Crystals of space group P3m1: longitudinal speed of sound and elastic constant C13

Each row holds one of 15 crystals of space group P3m1. The columns give the longitudinal speed of sound and elastic constant C13, calculated with PET-MAD-S 1.6 in UPET 0.3.1.

| crystal | longitudinal speed of sound (km/s) | C13 (GPa) |
|---|---|---|
| Cd4HgTe5 | 3.045 | 25 |
| GeSnPb2 | 2.930 | 25 |
| Ga5InSb4As2 | 4.120 | 26 |
| HgGeBi2 | 2.485 | 27 |
| Ga6Sb3AsP2 | 4.604 | 29 |
| Al2GaSbAs2 | 4.933 | 30 |
| GaIn2BiP2 | 4.032 | 30 |
| Si11Sn | 7.291 | 37 |
| ZnHgS2 | 3.846 | 45 |
| LuCdCuAs2 | 3.589 | 46 |
| GaBAsP | 6.401 | 48 |
| Si5C | 8.653 | 63 |
| TiSi2C3 | 10.012 | 87 |
| ZrCuN2 | 6.803 | 125 |
| TaVN2 | 5.774 | 208 |

The elastic constant C13 and the longitudinal speed of sound tend to rise together. Where the elastic constant C13 is higher, the longitudinal speed of sound is mostly higher too. LuCdCuAs2 and Ga6Sb3AsP2 form an exception. The elastic constant C13 of LuCdCuAs2 is 46 GPa, against 29 GPa for Ga6Sb3AsP2. The longitudinal speed of sound of LuCdCuAs2 is 3.589 km/s, which is lower than the 4.604 km/s of Ga6Sb3AsP2. TaVN2 and Si11Sn form one more exception. With 208 GPa, TaVN2 has a higher elastic constant C13 than Si11Sn with 37 GPa. Even so, TaVN2 has a lower longitudinal speed of sound, at 5.774 km/s against 7.291 km/s.